### Calculated bulk modulus and volume per atom for crystals of space group Cm

This table records the calculated bulk modulus and volume per atom for 19 crystals of space group Cm. All calculations were done with PET-OMAD-S in UPET 0.3.1.

| crystal | bulk modulus (GPa) | volume per atom (Å³) |
|---|---|---|
| Ga7As3P4 | 71.60 | 21.2 |
| Al2Ga3As2P3 | 73.62 | 21.2 |
| Mg4Zn2Te3S3 | 46.93 | 26.1 |
| Si9C | 101.14 | 17.6 |
| YAlGaN3 | 160.55 | 12.7 |
| Zn4TeSe3 | 58.05 | 23.7 |
| Zn3Cd3SeS5 | 64.20 | 22.4 |
| Ga5InAs3P3 | 68.14 | 22.2 |
| Mg4TeSe3 | 43.29 | 27.8 |
| TiTa5Si3C3 | 198.40 | 13.6 |
| TaAl7CuMo2 | 142.60 | 14.8 |
| Al3GaTe2S4 | 28.75 | 25.0 |
| LiGaSeS | 38.01 | 21.2 |
| HfTa2Nb2C5 | 278.70 | 11.2 |
| Nb4C4N | 238.60 | 11.7 |
| Si5Ge5PbC | 76.74 | 20.5 |
| Si3Ge6SnPb2 | 55.98 | 25.5 |
| Mg2TeS | 42.40 | 27.4 |
| Ti3Mo3Si5 | 160.38 | 14.9 |

A higher bulk modulus tended to go with a smaller volume per atom in this set. Against this tendency, Zn4TeSe3 had a higher bulk modulus than LiGaSeS (58.05 GPa against 38.01 GPa) but a volume per atom that was larger (23.7 Å³ against 21.2 Å³). Of the crystals in the table, Mg4TeSe3 had the largest volume per atom, at 27.8 Å³, and HfTa2Nb2C5 the smallest volume per atom, at 11.2 Å³.

These calculations did not show whether all of these crystals can be made, and some of them exist only on paper.